## Calculated values of Poisson's ratio, minimum optical phonon frequency and mean nearest-neighbour distance for crystals of space group C2/m

The table below lists the Poisson's ratio, minimum optical phonon frequency and mean nearest-neighbour distance of 12 crystals of space group C2/m. I calculated all values with PET-OMat-S in UPET.

| crystal | Poisson's ratio | min. optical phonon at Γ (cm⁻¹) | mean nearest-neighbour distance (Å) |
|---|---|---|---|
| Ge6Te3Se2S | 0.24 | -110.3 | 2.8404 |
| Al5Cu3Ag2 | 0.32 | 58.6 | 2.5136 |
| Ti3V3C2N4 | 0.26 | 119.5 | 2.0402 |
| Hf2W3Si10 | 0.24 | 73.6 | 2.6189 |
| Al5Ni2 | 0.33 | 134.6 | 2.5052 |
| Ta6CN2 | 0.32 | 81.8 | 2.1850 |
| Fe3Te4 | 0.25 | 84.2 | 2.5572 |
| In2Ni3Sb2 | 0.31 | 85.9 | 2.6193 |
| TiTaAl2C4 | 0.28 | 115.6 | 2.1560 |
| NiSnP2O8 | 0.21 | 123.8 | 1.6209 |
| Hg4Te2SeS | 0.35 | -87.3 | 2.8959 |
| Li2VGaO4 | 0.27 | 164.9 | 2.0595 |

Of all the crystals here, Hg4Te2SeS has the largest mean nearest-neighbour distance (2.8959 Å), while NiSnP2O8 has the smallest (1.6209 Å). On the whole, the minimum optical phonon frequency is lower where the mean nearest-neighbour distance is larger, though not in every case. The tendency does not hold for In2Ni3Sb2 and Al5Cu3Ag2. The mean nearest-neighbour distance of In2Ni3Sb2 is 2.6193 Å and that of Al5Cu3Ag2 is 2.5136 Å, but the minimum optical phonon frequency of In2Ni3Sb2, 85.9 cm⁻¹, is higher than the 58.6 cm⁻¹ of Al5Cu3Ag2. In the table below I list a negative frequency wherever the calculation gave an imaginary one. An imaginary frequency means that the structure is not stable in this form.